### Computed defect formation energy and maximum shift of a host atom for point defects in crystals that contain indium

The defect formation energy and maximum shift of a host atom of 9 point defects in crystals that contain indium were computed with PBEsol. GPAW 26.7.0 was used for all runs, and the table shows the results.

```
crystal	crystal structure	defect	defect formation energy (eV)	max. shift of a host atom (Å)
GaInCu2Te4	I-4	In vacancy, cell of 31 atoms	1.79	0.284
Al2In4SbAs5	Cm	Sb-on-As antisite (site 4 of 5), cell of 36 atoms	0.53	0.150
AlGaInAs3	P3m1	Ga-on-Al antisite, cell of 24 atoms	0.26	0.013
AlIn3P4	P-43m	P interstitial, cell of 33 atoms	2.84	1.292
InB2AsP2	I-4m2	Li interstitial, cell of 31 atoms	0.96	0.151
In4AsP3	R3m	In vacancy (site 3 of 4), +1% biaxial strain in the (0001) plane, cell of 31 atoms	3.95	0.516
Sc3In	Cu3Au type	In vacancy, cell of 31 atoms	2.56	0.023
InTe	rock salt	In vacancy, cell of 31 atoms	0.48	0.032
Ga3In4As7	C2	In-on-Ga antisite (site 2 of 2), cell of 28 atoms	0.22	0.133
```

The P interstitial in AlIn3P4 has the largest maximum shift of a host atom in the table, 1.292 Å. The Ga-on-Al antisite in AlGaInAs3 has the smallest, 0.013 Å. In general, a higher defect formation energy goes with a larger maximum shift of a host atom. Compare the In vacancy in Sc3In with the Sb-on-As antisite in Al2In4SbAs5. The defect formation energy is 2.56 eV for the In vacancy in Sc3In and 0.53 eV for the Sb-on-As antisite in Al2In4SbAs5. The maximum shift of a host atom is 0.023 Å for the In vacancy in Sc3In and 0.150 Å for the Sb-on-As antisite in Al2In4SbAs5, so it is smaller for the crystal with the higher defect formation energy. The 3 crystals that contain phosphorus have a mean maximum shift of a host atom of 0.653 Å. The others have a mean of 0.106 Å. All defects here are neutral. The energies refer to exchange of atoms with the pure elements.